Mean nearest-neighbour distance and band gap of crystals of space group Pm

For 13 crystals of space group Pm, we calculate the mean nearest-neighbour distance and band gap with r2SCAN, running the calculations in VASP 6.6.1, and collect the results in the table below. Unlike the other columns, the mean atomic mass needs no calculation beyond the formula itself.

| crystal | mean nearest-neighbour distance (Å) | mean atomic mass (u) | band gap (eV) |
|---|---|---|---|
| Sr2CaMgC4O12 | 1.508 | 23.98 | 5.170 |
| SiGeSn4N8 | 1.891 | 49.12 | 1.280 |
| YScAl4N6 | 1.966 | 27.15 | 1.846 |
| B12BiSb2As3P6 | 2.034 | 41.37 | 0.688 |
| Sc4GaIn3N8 | 2.231 | 44.13 | 1.523 |
| Hf2CN | 2.260 | 95.75 | 0.000 |
| Al3Ga2InP6 | 2.373 | 43.42 | 1.763 |
| Ti2Co3PtSi2 | 2.373 | 65.47 | 0.000 |
| NiPt3Si2Ge2 | 2.404 | 105.67 | 0.000 |
| Ti5NiPd2Si8 | 2.450 | 45.97 | 0.000 |
| TaNbW2Se8 | 2.519 | 106.11 | 0.000 |
| Mo2SiGe3 | 2.566 | 72.98 | 0.000 |
| Cs4ZnHgCl8 | 2.696 | 77.23 | 3.534 |

The table shows an opposing tendency: a higher mean atomic mass usually goes with a smaller band gap. Compare Cs4ZnHgCl8 with B12BiSb2As3P6. The mean atomic mass is higher for Cs4ZnHgCl8, 77.23 u against 41.37 u, and still the band gap of Cs4ZnHgCl8 is larger: 3.534 eV against 0.688 eV. The mean band gap reaches 0.256 eV in the 5 crystals that contain silicon and 1.815 eV in the remaining crystals.